Calculations with PBE+rVV10L in VASP give the band gap and electron affinity of 6 films that contain selenium, collected in the table below. Structural relaxation was done beforehand, with PBEsol.

```
crystal          crystal structure    film  band gap (eV)  electron affinity (eV)
Sn3Te2Se(11-20)              P-3m1   8.7 Å            0.4                   4.026
SnPb5Se6(010)                 C2/m  12.9 Å            0.5                   3.796
Pb2SeS(110)                 P4/mmm   9.0 Å            0.6                   3.667
Pb3Te2Se(110)               I4/mmm  12.7 Å            0.9                   3.613
BeSe(110)              zinc blende   7.3 Å            2.5                   3.498
BaSe(001)                rock salt   6.6 Å            2.0                   2.157
```

As a rule, the electron affinity falls as the band gap rises in this table. Not every pair fits. With a band gap of 2.5 eV, BeSe(110) is ahead of BaSe(001) at 2.0 eV, but its electron affinity of 3.498 eV is larger than the 2.157 eV of BaSe(001). Looking at electron affinity alone, Sn3Te2Se(11-20) leads with 4.026 eV, and BaSe(001) trails with 2.157 eV.